# Calculated mean nearest-neighbour distance, density and band gap of crystals that contain sodium

For 10 crystals that contain sodium, the mean nearest-neighbour distance, density and band gap were calculated with r2SCAN in GPAW and are given below.

```
crystal,structure,mean nearest-neighbour distance (Å),density (g/cm³),band gap (eV)
NaAs3H2O9,P-1,1.56,3.728,3.633
NaPb3,P4/mmm,3.41,9.198,0.000
Cs2NaYBr6,Fm-3m,3.04,3.904,4.732
NaHS,P2_1/m,1.77,1.839,3.977
NaZn3,Cu3Au type,2.90,5.296,0.000
NaCu4Se2S2,P3m1,2.37,5.077,0.000
NaLiO,half-Heusler,2.24,2.214,3.645
KNa2ScF6,Fm-3m,2.27,2.335,6.025
NaHgBr3,cubic perovskite,3.00,4.504,0.000
CsRb3Na2O6,Pmm2,2.09,3.571,1.251
```

Density and band gap mostly move in opposite directions in this set. The trend does not hold for Cs2NaYBr6 compared with NaLiO. With a density of 3.904 g/cm³ against 2.214 g/cm³, Cs2NaYBr6 still has the larger band gap, 4.732 eV against 3.645 eV.

Some of the crystals exist only on paper. The calculations do not settle which can be made.